Static permittivity, mean nearest-neighbour distance, refractive index and birefringence of crystals that contain oxygen

We look at the static permittivity, mean nearest-neighbour distance, refractive index and birefringence of 6 crystals that contain oxygen. The numbers are calculated, not measured. The method is PBEsol, and the program is the unnamed code.

\begin{tabular}{lrrrr}
\hline
crystal & static relative permittivity & mean nearest-neighbour distance (Å) & long-wavelength refractive index & birefringence, extraordinary less ordinary index \\
\hline
LiTa2AgO6 (R3) & 60 & 1.9924 & 2.4 & -0.0130 \\
Ba2TiSnO6 (Fm-3m) & 32 & 2.1585 & 2.3 & 0.0000 \\
CdTiO3 (R-3) & 22 & 1.9452 & 2.4 & -0.1597 \\
SrCa3O4 (Pm-3m) & 21 & 2.4356 & 2.0 & 0.0000 \\
ZnGeO3 (R-3) & 15 & 1.9032 & 2.1 & -0.0470 \\
ZnSnO3 (R-3) & 15 & 2.0285 & 2.2 & -0.0721 \\
\hline
\end{tabular}

The mean nearest-neighbour distance is largest for SrCa3O4 (2.4356 Å). It is smallest for ZnGeO3 (1.9032 Å). A higher birefringence usually means a larger mean nearest-neighbour distance in this table. The link is a tendency, not an exact one. Compare LiTa2AgO6 with ZnSnO3. The birefringence of LiTa2AgO6 is higher, -0.0130 against -0.0721. But the mean nearest-neighbour distance of LiTa2AgO6 is smaller, 1.9924 Å against 2.0285 Å.